### Computed electron affinity, surface energy and minimum direct gap of selected films with (110) faces

9 films with (110) faces are listed below with their electron affinity, surface energy and minimum direct gap. All values were calculated with PBEsol in Quantum ESPRESSO 7.5.

```
crystal         crystal structure    film  electron affinity (eV)  surface energy (J/m²)  minimum direct gap (eV)
ScAl2InN4(110)               Imma  10.8 Å                     2.9                  1.094                    1.501
Cs2NiF6(110)                Fm-3m   9.4 Å                     5.9                  0.165                    1.486
AlSb(110)             zinc blende  15.2 Å                     4.4                  0.643                    1.166
In2Se3(110)                  Imm2  11.6 Å                     4.7                  0.373                    1.206
SnS(110)                     Pnma   9.4 Å                     4.4                  0.453                    0.673
CsBrF(110)                 I4/mmm   9.1 Å                     3.1                  0.088                    2.644
LiCl(110)               rock salt  12.6 Å                     1.5                  0.378                    5.166
ZrO2(110)                I4_1/amd   5.7 Å                     2.8                  1.441                    3.925
InN(110)              zinc blende   7.1 Å                     4.7                  1.448                    0.652
```

For LiCl(110) the minimum direct gap is 5.166 eV, the largest minimum direct gap listed. For InN(110) it is 0.652 eV, the smallest minimum direct gap listed. Where the electron affinity is larger, the minimum direct gap is usually smaller. Cs2NiF6(110) has a larger electron affinity than SnS(110) (5.9 eV against 4.4 eV). Its minimum direct gap is nevertheless larger: 1.486 eV against 0.673 eV. Mean minimum direct gap: 1.120 eV for the 3 crystals that contain indium, 2.510 eV for the rest.